In this exercise we look at 16 crystals of space group R3. For each one, the elastic constant C13, static permittivity and elastic constant C11 were calculated with PBE, using VASP.

\begin{tabular}{lrrr}
\hline
crystal & C13 (GPa) & static relative permittivity & C11 (GPa) \\
\hline
Sc3AlO6 & 107.5 & 19 & 328.8 \\
ScGaIn2O6 & 104.7 & 17 & 280.7 \\
Zr3Si3N8 & 95.5 & 23 & 200.8 \\
Li2TaSbO6 & 92.0 & 26 & 254.4 \\
LaY2ScO6 & 86.6 & 22 & 241.0 \\
Mg2TiGeO6 & 82.6 & 16 & 315.1 \\
Mg2HfGeO6 & 82.1 & 14 & 284.2 \\
Li2SnTeO6 & 81.0 & 15 & 227.9 \\
Mg2ZrGeO6 & 79.1 & 16 & 277.6 \\
KNaTaNbO6 & 77.7 & 79 & 231.9 \\
MgZnGe2O6 & 76.2 & 14 & 329.2 \\
MgGeSn2O6 & 75.2 & 25 & 227.4 \\
NaTiAgWO6 & 68.2 & 55 & 195.7 \\
LiTiSnSbO6 & 43.6 & 74 & 158.0 \\
LiNbMoO6 & 32.7 & 31 & 113.0 \\
Li2NbBiO6 & 13.8 & 23 & 151.9 \\
\hline
\end{tabular}

Among the crystals, 3 contain titanium. Their static permittivity averages 48, and that of the other crystals averages 25. Comparing the columns, crystals with a higher static permittivity mostly have a lower elastic constant C11. An exception appears with KNaTaNbO6 and Li2NbBiO6. Although KNaTaNbO6 has the higher static permittivity (79 against 23), its elastic constant C11 of 231.9 GPa is higher than the 151.9 GPa of Li2NbBiO6. As always with such calculations, they do not show whether all of these crystals can be made, and some have only been studied on paper.